Using CP2K, the ionisation energy, electron affinity and minimum direct gap of 6 films that contain gallium were calculated with PBE+D3(BJ). The results are set out in the table below. The geometries were not relaxed with the method used here but beforehand with PBEsol.

```
crystal,crystal structure,film,ionisation energy (eV),electron affinity (eV),minimum direct gap (eV)
Ga3AsP2(010),Cm,17.5 Å,5.1,4.1,1.31
LuGaO3(001),C2/m,6.0 Å,6.4,4.4,2.02
InGaZnO4(11-20),R3m,5.0 Å,5.8,4.7,1.22
Ga4InSbAs4(11-20),R3m,6.2 Å,4.7,4.5,0.42
GaAlN2(010),Pmc2_1,16.3 Å,5.8,3.4,2.52
GaCu2BS4(100),I-4,12.7 Å,5.4,4.2,1.25
```

As a rule, though not always, the crystals whose electron affinity is larger are those whose minimum direct gap is smaller. Compare LuGaO3(001) with Ga3AsP2(010). The electron affinity of LuGaO3(001) is 4.4 eV, that of Ga3AsP2(010) 4.1 eV, and yet the minimum direct gap of LuGaO3(001) (2.02 eV) is larger than that of Ga3AsP2(010) (1.31 eV).